Surface energy, work function and mean nearest-neighbour distance for a set of films that contain boron

In this example we computed the surface energy, work function and mean nearest-neighbour distance of 15 films that contain boron. Every calculation used r2SCAN and was run in VASP.

```
crystal	crystal structure	film	surface energy (J/m²)	work function (eV)	mean nearest-neighbour distance (Å)
SrHfB2C2(11-20)	P-3m1	7.4 Å	1.0	2.37	1.976
YB2(11-20)	P6/mmm	8.2 Å	2.1	3.01	2.048
ZrBeB(11-20)	P-6m2	8.5 Å	3.0	3.74	2.095
V3B2(100)	P4/mbm	8.5 Å	4.2	4.12	2.030
WB2(10-10)	P6_3/mmc	7.6 Å	3.4	4.31	1.890
CoNiB2(001)	P2_1/m	5.3 Å	2.4	4.61	1.887
MgAlB4(100)	Immm	9.1 Å	2.7	4.68	1.915
Ni2B(101)	I4/mcm	8.0 Å	2.5	4.86	2.037
SrB6(110)	Pm-3m	11.8 Å	3.0	4.89	1.875
MoB2(10-11)	P6/mmm	10.2 Å	0.9	4.94	1.900
LaB6(110)	Pm-3m	8.8 Å	2.9	4.95	1.870
AlB2(11-20)	P6/mmm	7.5 Å	2.2	4.96	1.903
HfTaB2(110)	P4/mmm	9.3 Å	2.3	5.02	2.301
CrB(110)	I4_1/amd	5.1 Å	3.1	5.04	1.925
NiB(001)	Cmcm	8.9 Å	2.7	5.21	1.925
```

Of all the crystals, HfTaB2(110) had the largest mean nearest-neighbour distance (2.301 Å), while LaB6(110) had the smallest (1.870 Å). Sorting the crystals by mean nearest-neighbour distance did not put the work function in any clear order. With a mean nearest-neighbour distance of 2.048 Å, YB2(11-20) was almost level with Ni2B(101) at 2.037 Å. The work function, however, was 3.01 eV for YB2(11-20) and 4.86 eV for Ni2B(101).